**Crystals of three elements, calculated Fermi velocity and maximum atomic spin moment**

The following table gives Fermi velocity and maximum atomic spin moment for 12 crystals of three elements. These are calculated values, obtained with FLEUR MaX-R8.1 at the WC level. All structures were first relaxed at the PBE level.

\begin{tabular}{lrr}
\hline
crystal & mean Fermi velocity (×10⁵ m/s) & max. spin moment of an atom (μB) \\
\hline
Sr2NdIn (Heusler) & 0.5 & 3.75 \\
Mn2CoSi (F-43m) & 1.3 & 2.52 \\
AlFe2Mo (Heusler) & 1.8 & 0.47 \\
TiAl2Co (I4/mmm) & 2.0 & 0.71 \\
Mn2CoNi (Pmm2) & 2.1 & 0.00 \\
CoNi2Pt (P2/m) & 2.5 & 1.80 \\
Zn2CoMo (P4/mmm) & 2.5 & 1.48 \\
Fe2CoNi (P2/m) & 2.6 & 2.63 \\
AlCoAg (P3m1) & 3.1 & 1.12 \\
Fe2CoPt (R3m) & 3.1 & 2.81 \\
TiCrN2 (P4/mmm) & 5.2 & 2.27 \\
AlFeCo2 (Heusler) & 6.2 & 2.76 \\
\hline
\end{tabular}

Comparing Fermi velocity with maximum atomic spin moment across the table shows no obvious pattern. The largest maximum atomic spin moment belongs to Sr2NdIn (3.75 μB) and the smallest to Mn2CoNi (0.00 μB).